Mean nearest-neighbour distance and density of crystals that contain boron

Below are mean nearest-neighbour distance and density of 15 crystals that contain boron. None of the values is measured. They were computed in MACE with MACE-MPA-0. Mean atomic mass is derived from the formula. It is not an output of the calculations.

| crystal | mean nearest-neighbour distance (Å) | mean atomic mass (u) | density (g/cm³) |
|---|---|---|---|
| NaBS2 (Pmc2_1) | 2.050 | 24.5 | 1.879 |
| Al2InBP4 (Cm) | 2.234 | 37.9 | 3.183 |
| Ca2ZnBN3 (I4/mmm) | 1.845 | 28.3 | 3.399 |
| AlBAsN (Pmc2_1) | 1.826 | 31.7 | 4.011 |
| CrB4 (Immm) | 1.806 | 19.0 | 4.203 |
| LiBTe2 (R3m) | 2.338 | 68.2 | 4.824 |
| Sc3TlB (Pm-3m) | 2.527 | 70.0 | 5.720 |
| FeB2 (P6/mmm) | 1.882 | 25.8 | 6.061 |
| NbV2BC2 (P3m1) | 2.118 | 38.3 | 6.324 |
| YCo2B2 (I4/mmm) | 2.179 | 45.7 | 6.380 |
| Mn2GaB (Pmn2_1) | 2.126 | 47.6 | 7.005 |
| NiB (Pnma) | 1.934 | 34.8 | 7.268 |
| FeCoB (Fmmm) | 2.137 | 41.9 | 7.843 |
| ErNi2B2C (I4/mmm) | 1.853 | 53.0 | 8.213 |
| Mo5B6 (Cmmm) | 2.054 | 49.5 | 8.249 |

- The mean nearest-neighbour distance and the mean atomic mass tend to rise together. Crystals with a larger mean nearest-neighbour distance mostly have a higher mean atomic mass.
- Not every pair fits. For Al2InBP4, the mean nearest-neighbour distance is 2.234 Å, larger than the 1.853 Å of ErNi2B2C. Its mean atomic mass of 37.9 u is lower than the 53.0 u of ErNi2B2C.
- Sc3TlB has the largest mean nearest-neighbour distance in the table: 2.527 Å. CrB4 has the smallest: 1.806 Å.